Calculated Fermi velocity and maximum atomic spin moment for 11 crystals of two elements (PBEsol, Elk). Before these runs the structures were relaxed with a different method, PBE.

```
crystal	structure	mean Fermi velocity (×10⁵ m/s)	max. spin moment of an atom (μB)
HoB2	P6/mmm	1.630	3.77
TbBi	rock salt	0.436	5.77
MnTe	NiAs type	2.834	4.02
MnS	rock salt	5.547	4.08
MnZn3	Cu3Au type	5.030	2.87
TmSb	NiAs type	0.680	1.44
FeCu2	fluorite	3.328	2.74
Cu2Ru	antifluorite	2.343	1.24
TiAl	WC type	2.894	0.00
TmN	rock salt	0.662	1.72
MnRh	CsCl type	3.853	3.49
```

Range of Fermi velocity: from 0.436 ×10⁵ m/s for TbBi up to 5.547 ×10⁵ m/s for MnS. Between the maximum atomic spin moment and the Fermi velocity there is no clear connection in this set.